Volume per atom, density and formation energy of crystals that contain tin

Here are volume per atom, density and formation energy for 11 crystals that contain tin. Every value was calculated with PBE, using VASP. PBE usually gives volumes slightly larger than measured, so the densities come out slightly too low.

\begin{tabular}{lrrrr}
\hline
crystal & structure & volume per atom (Å³) & density (g/cm³) & formation energy (eV/atom) \\
\hline
Ge7Sn2C3 & P3m1 & 19.7 & 5.5 & 0.628 \\
MgInSn2 & Heusler & 26.2 & 6.0 & 0.013 \\
CoNi3Sn4 & R3 & 16.4 & 9.0 & -0.013 \\
Na2In3Sn2Pb & Pmmm & 27.2 & 6.4 & -0.100 \\
LiTlSnP2 & P-4m2 & 27.5 & 4.7 & -0.110 \\
Hf5SnC6 & P-62m & 15.0 & 10.0 & -0.391 \\
Hf5SnN8 & R-3m & 13.4 & 9.9 & -1.294 \\
MgIn2SnO6 & P-6m2 & 13.1 & 5.9 & -1.662 \\
HfRuSn2O6 & C2/m & 13.2 & 7.7 & -1.700 \\
ZrSn3O8 & I-42m & 11.9 & 6.7 & -1.977 \\
ZrHfSn2O8 & C2/m & 12.8 & 6.9 & -2.557 \\
\hline
\end{tabular}

Ge7Sn2C3 has the highest formation energy here (0.628 eV/atom), and ZrHfSn2O8 the lowest (-2.557 eV/atom). Crystals with a larger volume per atom mostly have a higher formation energy as well, though not in every case. LiTlSnP2 goes against this: its volume per atom is larger than that of Ge7Sn2C3 (27.5 Å³ against 19.7 Å³), yet its formation energy is lower, -0.110 eV/atom against 0.628 eV/atom. Mean formation energy: -1.974 eV/atom for the 4 crystals that contain oxygen, -0.181 eV/atom for all the others.